This table holds minimum direct gap, ionisation energy, effective electron mass and electron affinity for 6 sheets that contain cadmium. The values come from PBE calculations run in GPAW.

```
crystal	minimum direct gap (eV)	ionisation energy (eV)	electron mass (mₑ)	electron affinity (eV)
CdSnBr6	2.043	7.2	1.464	5.2
ZnCdF4	3.936	8.8	0.562	4.9
MgCdBr4	3.437	7.2	0.389	3.8
ZnCdBr4	3.294	7.2	0.354	3.9
AlInCdSe4	0.430	5.0	0.149	4.6
Cd2PI	0.583	4.3	0.124	3.7
```

In most pairs, the crystal with the larger minimum direct gap also has the higher ionisation energy. The tendency does not hold for Cd2PI and AlInCdSe4. The minimum direct gap of Cd2PI is larger, at 0.583 eV against 0.430 eV, but its ionisation energy is lower: 4.3 eV against 5.0 eV.

The largest minimum direct gap in the table belongs to ZnCdF4, at 3.936 eV. At the other end is AlInCdSe4, with 0.430 eV. A mean minimum direct gap of 2.925 eV holds for the 3 crystals that contain bromine, compared with 1.650 eV for the others.